**Calculated values of effective electron mass and band gap for crystals of three elements**

I ran HISS calculations in the unnamed plane-wave code for 7 crystals of three elements, and the table gives the effective electron mass and band gap that came out of them. Before these calculations, I relaxed the crystal structures with HSE06+D3. The column for mean atomic mass needs no calculation. It follows from the formula of each crystal.

\begin{tabular}{lrrrr}
\hline
crystal & structure & electron mass (mₑ) & mean atomic mass (u) & band gap (eV) \\
\hline
TeH27C17 & P-1 & 3.873 & 8 & 3.0 \\
H27C17S & P-1 & 3.803 & 6 & 3.8 \\
FeC5O5 & C2/c & 3.351 & 18 & 5.4 \\
H4SeC7 & Pbca & 2.466 & 14 & 3.6 \\
SeCO & R3m & 1.324 & 36 & 5.7 \\
CaCl2O4 & Ccce & 0.776 & 25 & 5.5 \\
YSiTe3 & P-31m & 0.418 & 100 & 1.8 \\
\hline
\end{tabular}

There is no clear tendency linking the band gaps and the mean atomic masses of these crystals. The 3 crystals that contain oxygen have a mean band gap of 5.5 eV, the others one of 3.0 eV.